Below are 12 sheets that contain chlorine. The columns give their mean nearest-neighbour distance and band gap. These values come from rev-vdW-DF2 calculations in VASP.

<table>
<tr><th>crystal</th><th>form</th><th>mean nearest-neighbour distance (Å)</th><th>band gap (eV)</th></tr>
<tr><td>PbCl2</td><td>turned 180°, Cl over Cl</td><td>2.9189</td><td>2.97</td></tr>
<tr><td>MnCdCl4</td><td>2 layers</td><td>2.5585</td><td>1.84</td></tr>
<tr><td>BiTeCl</td><td>single layer</td><td>2.9774</td><td>1.78</td></tr>
<tr><td>Cr2Cl3F3</td><td>single layer</td><td>2.1016</td><td>1.52</td></tr>
<tr><td>NiCl2O8</td><td>2 layers</td><td>1.5121</td><td>1.45</td></tr>
<tr><td>CrAlCl2O2</td><td>single layer</td><td>2.0628</td><td>1.05</td></tr>
<tr><td>FeCl3</td><td>single layer</td><td>2.3884</td><td>0.24</td></tr>
<tr><td>FeCl2</td><td>parallel, Cl over Cl</td><td>2.4491</td><td>0.00</td></tr>
<tr><td>BaSnPCl</td><td>4 layers</td><td>2.9200</td><td>0.00</td></tr>
<tr><td>Fe2AsCl</td><td>4 layers</td><td>2.4247</td><td>0.00</td></tr>
<tr><td>VCrCl2O2</td><td>single layer</td><td>2.0911</td><td>0.00</td></tr>
<tr><td>TiCl3</td><td>single layer</td><td>2.4136</td><td>0.00</td></tr>
</table>

The mean nearest-neighbour distance ranges from 1.5121 Å to 2.9774 Å. The low end is NiCl2O8. The high end is BiTeCl. Knowing the band gap does not help to predict the mean nearest-neighbour distance for these crystals.